Table of crystals of space group R3 that contain oxygen with band gaps

We calculated the band gaps of 7 crystals of space group R3 that contain oxygen. The method was HSE06@PBE. The calculations ran in GPAW. The atomic positions and cells had already been relaxed with PBEsol. Unlike the other values, the mean atomic mass is fixed by the formula.

```
crystal      band gap (eV)  mean atomic mass (u)
Mg5CdO6              3.869                  27.5
HfAl2SnO6            3.692                  44.7
LiHgAs3O6            3.387                  48.0
K2NbBiO6             2.604                  47.6
Li16TaNbP8O          2.493                  24.0
KHgAs3O6             2.737                  50.9
NaHgAs3O6            2.792                  49.5
```

The largest band gap in the table belongs to Mg5CdO6, at 3.869 eV. The smallest belongs to Li16TaNbP8O, at 2.493 eV. In this table the band gap and the mean atomic mass show no clear relation. The band gap falls steadily in the series LiHgAs3O6 3.387 eV, NaHgAs3O6 2.792 eV, KHgAs3O6 2.737 eV. Here one element is replaced by heavier members of its group.